This table lists the ionisation energy, electron affinity and band gap of 8 films with (010) faces that contain sulfur. The values were calculated with PBE in VASP. These calculations start from structures that had already been relaxed with PBEsol.

```
crystal          crystal structure    film  ionisation energy (eV)  electron affinity (eV)  band gap (eV)
CdSbS2Br(010)                 C2/m   7.8 Å                    6.07                     4.2            1.9
ZnSiS3(010)                     Cc  16.7 Å                    5.99                     4.2            1.8
ZrHfS4(010)                 P2_1/m   7.5 Å                    5.57                     4.4            1.2
PdS2(010)                     Pbca   5.6 Å                    5.50                     4.8            0.7
SrSnS3(010)                   Pnma   7.7 Å                    5.47                     4.4            1.1
NaLiS2(010)                   C2/m  11.4 Å                    4.73                     3.6            1.1
Pb5Te2Se2S(010)                R3m   4.4 Å                    4.73                     3.3            1.4
Li3AuS2(010)                  Ibam  16.9 Å                    4.06                     2.0            2.1
```

The electron affinity and the band gap seem to move in opposite directions. There may be exceptions to this. The trend does not hold for CdSbS2Br(010) and Pb5Te2Se2S(010). CdSbS2Br(010) has an electron affinity of 4.2 eV, while Pb5Te2Se2S(010) has 3.3 eV. However, CdSbS2Br(010) has a band gap of 1.9 eV, which is larger than the 1.4 eV of Pb5Te2Se2S(010). Among these crystals, the band gap is largest for Li3AuS2(010), with 2.1 eV. It is smallest for PdS2(010), with 0.7 eV.